The table below gives the Poisson's ratio, density and transverse speed of sound of 10 crystals that contain vanadium, all calculated with PET-OMat-S in UPET.

```
crystal	Poisson's ratio	density (g/cm³)	transverse speed of sound (km/s)
VGaGeC (P3m1)	0.3852	5.48	2.116
TiVN2 (P4/mmm)	0.2661	5.71	5.227
VCr3C4 (Pmmm)	0.2268	6.17	5.441
ZrVN2 (Pmm2)	0.2434	6.74	4.897
V12FeCoNi2 (Fm-3)	0.2952	6.94	3.608
NbVN2 (Imm2)	0.2216	7.18	5.521
V2FePd (P4/mmm)	0.3534	8.44	2.744
VCo4Mo (C2/m)	0.3075	9.02	3.156
TaV2Mn3Sn2 (Amm2)	0.2622	9.14	2.475
Ta3VP4 (Pmm2)	0.2391	9.71	3.513
```

Of the crystals in the table, Ta3VP4 has the highest density, 9.71 g/cm³, and VGaGeC the lowest density, 5.48 g/cm³. In this table the density and the transverse speed of sound show no clear relation. Averaged over the 3 crystals that contain nitrogen, the density is 6.54 g/cm³, against 7.84 g/cm³ for the rest.